Calculated maximum zone-centre phonon frequency without LO shift, minimum optical phonon frequency and formation energy of crystals of space group Pmma

The following table gives the maximum zone-centre phonon frequency without LO shift, minimum optical phonon frequency and formation energy of 12 crystals of space group Pmma, as calculated in VASP 6.6.1 with PBE. No calculation was needed for the mean atomic mass, since it follows from the formula.

| crystal | mean atomic mass (u) | max. phonon at Γ, no LO shift (cm⁻¹) | min. optical phonon at Γ (cm⁻¹) | formation energy (eV/atom) |
|---|---|---|---|---|
| TiSnO4 | 38.43 | 946.2 | −122.39 | −2.14 |
| TiSiO4 | 23.32 | 1127.7 | −70.44 | −2.91 |
| KCaIBr2 | 73.18 | 196.4 | −43.27 | −1.86 |
| RbCaIBr2 | 82.45 | 193.8 | −29.13 | −1.90 |
| HfTiO4 | 48.39 | 979.7 | 12.60 | −3.18 |
| GaInCu2O4 | 46.95 | 693.1 | 41.33 | −1.21 |
| GeSn | 95.67 | 219.6 | 42.50 | 0.06 |
| InNi2Sb | 88.49 | 246.3 | 59.79 | −0.20 |
| TiPd | 77.14 | 233.5 | 75.15 | −0.54 |
| SiGe | 50.36 | 467.1 | 98.79 | 0.02 |
| TiCu | 55.71 | 263.9 | 99.53 | −0.07 |
| CuRh | 83.23 | 240.6 | 101.27 | 0.12 |

- The highest maximum zone-centre phonon frequency without LO shift in the table belongs to TiSiO4 (1127.7 cm⁻¹), and the lowest belongs to RbCaIBr2 (193.8 cm⁻¹).
- The maximum zone-centre phonon frequency without LO shift and the mean atomic mass mostly move in opposite directions. A crystal with a higher maximum zone-centre phonon frequency without LO shift usually has a lower mean atomic mass.
- One exception: InNi2Sb has a higher maximum zone-centre phonon frequency without LO shift than KCaIBr2 (246.3 cm⁻¹ against 196.4 cm⁻¹), while the mean atomic mass of InNi2Sb is higher (88.49 u against 73.18 u).
- Another exception is GeSn compared with RbCaIBr2. The maximum zone-centre phonon frequency without LO shift of GeSn is higher, at 219.6 cm⁻¹ versus 193.8 cm⁻¹, but its mean atomic mass (95.67 u) is higher than that of RbCaIBr2 (82.45 u).
- The 4 crystals that contain oxygen have a mean maximum zone-centre phonon frequency without LO shift of 936.7 cm⁻¹. For the others, the mean is 257.6 cm⁻¹.

In the phonon table, a negative frequency stands for an imaginary frequency. Where one appears, the structure is not stable in this form.